For 7 crystals of the CsCl type, the table gives the elastic constant C44, lattice parameter a, Fermi velocity and shear modulus as calculated with RPBE using SIESTA.

| crystal | C44 (GPa) | a (Å) | mean Fermi velocity (×10⁵ m/s) | shear modulus (GPa) |
|---|---|---|---|---|
| AlCo | 138.58 | 2.873 | 3.0 | 105 |
| AlIr | 130.61 | 3.028 | 3.8 | 92 |
| AlRu | 123.65 | 3.021 | 5.3 | 105 |
| FeCo | 117.70 | 2.877 | 3.9 | 87 |
| ScAl | 84.84 | 3.404 | 4.6 | 40 |
| ScCd | 56.53 | 3.575 | 3.4 | 34 |
| ScAg | 46.53 | 3.471 | 4.2 | 35 |

For the 3 crystals that contain scandium, the mean shear modulus comes to 36 GPa. For the others it comes to 97 GPa. Where the elastic constant C44 is higher, the shear modulus is usually higher as well. Compared with AlRu, AlIr has the higher elastic constant C44 (130.61 GPa against 123.65 GPa) and still the lower shear modulus (92 GPa against 105 GPa).